This table covers 9 crystals that contain oxygen. For each crystal it gives elastic constant C13, transverse speed of sound and bulk modulus, as calculated with rigid-ion Morse in LAMMPS 22 Jul 2025.

| crystal | C13 (GPa) | transverse speed of sound (km/s) | bulk modulus (GPa) |
|---|---|---|---|
| ZrTiO4 (I-4m2) | 122.62 | 4.2 | 193.90 |
| Ca2ZnO3 (P-3m1) | 92.95 | 3.5 | 131.43 |
| SnSiO4 (I-4m2) | 157.22 | 2.7 | 206.44 |
| ZnO (P4_2/mnm) | 132.66 | 2.3 | 137.63 |
| Mg3ZnO4 (P4/mmm) | 109.37 | 4.8 | 172.91 |
| Sr3ZrTi2O9 (P-3m1) | 102.33 | 4.2 | 170.25 |
| SnSiO4 (P-42_1m) | 160.56 | 4.6 | 249.72 |
| SiSn3O8 (R-3) | 124.12 | 4.0 | 248.48 |
| CaSnO3 (R-3) | 88.32 | 3.5 | 137.36 |

The bulk modulus is highest for SnSiO4 (P-42_1m) (249.72 GPa). It is lowest for Ca2ZnO3 (131.43 GPa). In most pairs of crystals, the one with the higher elastic constant C13 also has the higher bulk modulus. The tendency fails for ZnO and ZrTiO4. The elastic constant C13 is 132.66 GPa for ZnO and 122.62 GPa for ZrTiO4. The bulk modulus is 137.63 GPa for ZnO and 193.90 GPa for ZrTiO4, so that of ZnO is lower. The elastic constant C13 hardly separates ZrTiO4 (122.62 GPa) from SiSn3O8 (124.12 GPa). The bulk modulus does, at 193.90 GPa against 248.48 GPa. The 3 crystals that contain silicon have a mean bulk modulus of 234.88 GPa. For the others the mean is 157.25 GPa.